For this report, 9 crystals that contain carbon were studied. Their minimum direct gap and mean nearest-neighbour distance, as calculated with RPBE in SIESTA 5.4.2, are shown in the table. Unlike the other columns, the mean atomic mass was not calculated in the runs but simply worked out from the formula.

```
crystal            mean atomic mass (u)  minimum direct gap (eV)  mean nearest-neighbour distance (Å)
CO2 (I-42d)                          15                    7.976                               1.4145
Li2CO3 (C2/m)                        12                    4.641                               1.5875
SiC (zinc blende)                    20                    4.574                               1.9089
SiC (P6_3mc)                         20                    3.393                               1.9061
SiSn3C4 (P-43m)                      54                    1.735                               2.0553
Cu4SiCO6 (C2)                        33                    1.458                               1.6256
ZrSi3C4 (R3m)                        28                    1.104                               1.9464
NbGaC2 (P6_3mc)                      47                    0.753                               2.0518
SnC (P6_3mc)                         65                    0.706                               2.2299
```

The mean nearest-neighbour distance and the mean atomic mass seem to follow each other: in most cases, a crystal with a larger mean nearest-neighbour distance also has a higher mean atomic mass. An exception is SiC (zinc blende): its mean nearest-neighbour distance is larger than that of Cu4SiCO6 (1.9089 Å against 1.6256 Å), yet its mean atomic mass is lower (20 u against 33 u). The mean nearest-neighbour distance ranges from 1.4145 Å for CO2 up to 2.2299 Å for SnC.